This table holds 16 crystals of space group Cm. The formation energy, band gap, density and volume per atom shown for each were calculated with r2SCAN in the unnamed plane-wave code.

```json
[
  {"crystal": "Y2SiGeO7", "formation energy (eV/atom)": -3.170, "band gap (eV)": 5.1, "density (g/cm³)": 4.3, "volume per atom (Å³)": 13.56},
  {"crystal": "Ti3CrAlN5", "formation energy (eV/atom)": -1.559, "band gap (eV)": 0.0, "density (g/cm³)": 5.3, "volume per atom (Å³)": 9.14},
  {"crystal": "Mg5HgSe2S4", "formation energy (eV/atom)": -1.372, "band gap (eV)": 2.1, "density (g/cm³)": 3.5, "volume per atom (Å³)": 24.34},
  {"crystal": "Na2LiTaSe3S", "formation energy (eV/atom)": -1.198, "band gap (eV)": 3.1, "density (g/cm³)": 2.7, "volume per atom (Å³)": 38.80},
  {"crystal": "Ta5WN6", "formation energy (eV/atom)": -1.124, "band gap (eV)": 0.0, "density (g/cm³)": 14.4, "volume per atom (Å³)": 11.27},
  {"crystal": "Sc2AlIn3N6", "formation energy (eV/atom)": -0.890, "band gap (eV)": 1.6, "density (g/cm³)": 5.3, "volume per atom (Å³)": 14.23},
  {"crystal": "In4Br3Cl", "formation energy (eV/atom)": -0.882, "band gap (eV)": 1.3, "density (g/cm³)": 4.8, "volume per atom (Å³)": 31.96},
  {"crystal": "AlGaIn4N6", "formation energy (eV/atom)": -0.402, "band gap (eV)": 0.8, "density (g/cm³)": 6.4, "volume per atom (Å³)": 13.87},
  {"crystal": "AlGa2InAs2N2", "formation energy (eV/atom)": -0.334, "band gap (eV)": 0.0, "density (g/cm³)": 5.5, "volume per atom (Å³)": 17.45},
  {"crystal": "Co3Ni3Sn4S4", "formation energy (eV/atom)": -0.329, "band gap (eV)": 0.0, "density (g/cm³)": 7.2, "volume per atom (Å³)": 15.74},
  {"crystal": "Al5In3Sb4As4", "formation energy (eV/atom)": -0.188, "band gap (eV)": 0.4, "density (g/cm³)": 4.6, "volume per atom (Å³)": 28.75},
  {"crystal": "VMoSiGe3", "formation energy (eV/atom)": -0.154, "band gap (eV)": 0.0, "density (g/cm³)": 7.6, "volume per atom (Å³)": 14.32},
  {"crystal": "Ga3BAs3N", "formation energy (eV/atom)": -0.142, "band gap (eV)": 0.0, "density (g/cm³)": 5.4, "volume per atom (Å³)": 17.59},
  {"crystal": "Pb4Se5S3", "formation energy (eV/atom)": -0.106, "band gap (eV)": 0.0, "density (g/cm³)": 6.4, "volume per atom (Å³)": 28.52},
  {"crystal": "Cu2GeTe3", "formation energy (eV/atom)": -0.072, "band gap (eV)": 0.0, "density (g/cm³)": 6.0, "volume per atom (Å³)": 27.02},
  {"crystal": "ZrSiGe4Sn2", "formation energy (eV/atom)": 0.076, "band gap (eV)": 0.0, "density (g/cm³)": 5.3, "volume per atom (Å³)": 25.18}
]
```

On the whole, band gap falls as density rises in this table, though not in every case. Not every pair fits. The band gap of AlGaIn4N6 is larger than that of Ti3CrAlN5 (0.8 eV against 0.0 eV), although the density of AlGaIn4N6 is higher (6.4 g/cm³ against 5.3 g/cm³). Of all entries, Ta5WN6 has the highest density, at 14.4 g/cm³, and Na2LiTaSe3S the lowest, at 2.7 g/cm³.